Calculated energy above the bulk, mean nearest-neighbour distance, minimum direct gap and electron affinity for single layers

The energy above the bulk, mean nearest-neighbour distance, minimum direct gap and electron affinity below were calculated for 15 single layers with r2SCAN+D3(BJ), using VASP 6.6.1.

\begin{tabular}{lrrrr}
\hline
crystal & energy above the bulk (J/m²) & mean nearest-neighbour distance (Å) & minimum direct gap (eV) & electron affinity (eV) \\
\hline
GaIn5Te3Se3 & 0.240 & 2.637 & 2.0 & 3.9 \\
HgI2 & 0.200 & 2.829 & 2.2 & 4.2 \\
YSbI6 & 0.172 & 3.030 & 3.0 & 3.5 \\
BiBr3 & 0.165 & 2.879 & 3.5 & 4.1 \\
FeSn2C6N6 & 0.340 & 1.347 & 4.2 & 1.6 \\
TiSn2S6 & 0.310 & 2.499 & 1.2 & 5.8 \\
ZrHf4S10 & 0.336 & 2.538 & 1.6 & 5.1 \\
AlClO & 0.244 & 2.002 & 7.2 & 1.3 \\
Ga2Se5 & 0.289 & 2.419 & 1.9 & 3.9 \\
ZrSn3S8 & 0.298 & 2.563 & 1.6 & 5.8 \\
PdPt3S8 & 0.373 & 2.384 & 1.6 & 5.2 \\
ScSiTe3 & 0.282 & 2.557 & 1.3 & 4.7 \\
MnS2 & 0.395 & 2.205 & 0.9 & 5.3 \\
InTe & 0.234 & 2.815 & 2.0 & 3.7 \\
SbI3 & 0.184 & 3.033 & 2.6 & 3.9 \\
\hline
\end{tabular}

A larger mean nearest-neighbour distance tends to go with a lower energy above the bulk. ZrHf4S10 goes against this: its mean nearest-neighbour distance is larger than that of AlClO (2.538 Å against 2.002 Å), yet its energy above the bulk is higher (0.336 J/m² against 0.244 J/m²). The mean nearest-neighbour distance ranges from 1.347 Å for FeSn2C6N6 to 3.033 Å for SbI3.